Bulk modulus, Poisson's ratio, shear modulus and volume per atom for crystals with the rock-salt structure

Listed below are 12 crystals with the rock-salt structure. For each, the bulk modulus, Poisson's ratio, shear modulus and volume per atom were calculated with PBE, using VASP.

```
crystal,bulk modulus (GPa),Poisson's ratio,shear modulus (GPa),volume per atom (Å³)
WC,367.27,0.302,167,10.5
LaS,81.02,0.285,41,25.4
LaO,126.06,0.279,65,17.2
ZrB,160.60,0.279,83,14.8
RbF,25.16,0.276,13,23.7
FeSe,65.16,0.247,40,17.1
LaAs,65.61,0.246,40,29.7
EuO,98.45,0.234,64,16.2
GaN,207.79,0.226,139,9.8
YP,86.23,0.220,59,22.8
RbH,11.48,0.201,9,27.7
LuN,180.14,0.182,145,13.4
```

The highest bulk modulus in the table belongs to WC, at 367.27 GPa. The lowest belongs to RbH, at 11.48 GPa. The bulk modulus mostly rises with the shear modulus. Crystals with a higher shear modulus usually show a higher bulk modulus. LuN and GaN go against this tendency. LuN has the higher shear modulus of the two (145 GPa against 139 GPa). Yet its bulk modulus is lower (180.14 GPa against 207.79 GPa).